### Crystals that contain niobium and their calculated Poisson's ratio and mean nearest-neighbour distance

For 9 crystals that contain niobium, the table gives the Poisson's ratio and mean nearest-neighbour distance as obtained from MACE-MPA-0 calculations carried out with MACE.

| crystal | Poisson's ratio | mean nearest-neighbour distance (Å) |
|---|---|---|
| Ti2Nb2MoC5 (R-3m) | 0.254 | 2.20 |
| TaNb3P4 (C2) | 0.265 | 2.51 |
| Zr4Nb2CN5 (P-3m1) | 0.272 | 2.26 |
| TaNb5O15 (P1) | 0.296 | 1.94 |
| TaNbN2 (C2) | 0.313 | 2.22 |
| NbAl5C6 (C2/m) | 0.341 | 2.15 |
| Nb3Ni4 (I4/mmm) | 0.341 | 2.59 |
| TiNbMo2N4 (Cm) | 0.365 | 2.09 |
| NbAl2Ni (Heusler) | 0.381 | 2.63 |

The highest Poisson's ratio in the table belongs to NbAl2Ni (0.381), the lowest to Ti2Nb2MoC5 (0.254). If the crystals are sorted by Poisson's ratio, their mean nearest-neighbour distance shows no clear pattern.